For 6 point defects in crystals that contain zinc, the maximum gap near the Fermi level and maximum atomic spin moment were calculated with PBE, using Quantum ESPRESSO 7.5, and are collected in the following table. The crystal structures had been relaxed with PBEsol before these calculations were made.

| crystal | crystal structure | defect | max. gap near the Fermi level (eV) | max. spin moment of an atom (μB) |
|---|---|---|---|---|
| ZnGeO3 | R3c | Zn-on-Ge antisite, cell of 40 atoms | 1.969 | 0.130 |
| MgZn2O3 | P31m | Ag-doped, cell of 36 atoms | 1.096 | 0.265 |
| MgZn3O4 | Amm2 | Zn vacancy (site 1 of 2), cell of 31 atoms | 1.360 | 0.299 |
| HfZn2GeO6 | R3 | Nb-doped, cell of 40 atoms | 3.168 | 0.398 |
| MgZn5O6 | P3m1 | 5.56% N | 1.050 | 0.450 |
| Sc2ZnSnO6 | R3 | 16.7% N | 1.835 | 0.600 |

No clear relation between the maximum gap near the Fermi level and the maximum atomic spin moment can be seen in this table.